For 11 films that contain oxygen I have put together the band gap and mean nearest-neighbour distance below. None of these numbers are measured. They come from PBEsol calculations run in the unnamed code.

```
crystal           crystal structure    film  band gap (eV)  mean nearest-neighbour distance (Å)
RuO2(110)                    rutile  12.6 Å            0.0                                 1.92
Li3AlGa2O6(010)                  Cm   9.2 Å            2.0                                 1.79
Mg2ZnCdO4(11-20)               P3m1   6.7 Å            1.6                                 1.94
SrSnO3(001)                    Pnma   5.7 Å            2.1                                 2.08
ThZrTiO6(010)                    Cm   3.9 Å            3.7                                 1.92
Pt3O4(111)                    Pm-3n   4.8 Å            0.0                                 1.92
RbReO4(001)                  I4_1/a  13.0 Å            4.3                                 1.93
SnO2(101)                    rutile  13.3 Å            0.8                                 2.04
IrO2(101)                    rutile   5.2 Å            0.0                                 1.91
Gd2CuO4(100)                 I4/mmm   5.8 Å            0.0                                 2.07
Ca2CuCl2O2(100)              I4/mmm   9.6 Å            0.0                                 2.27
```

Knowing the band gap of a crystal here tells you little about its mean nearest-neighbour distance. The mean nearest-neighbour distance is largest for Ca2CuCl2O2(100) (2.27 Å) and smallest for Li3AlGa2O6(010) (1.79 Å).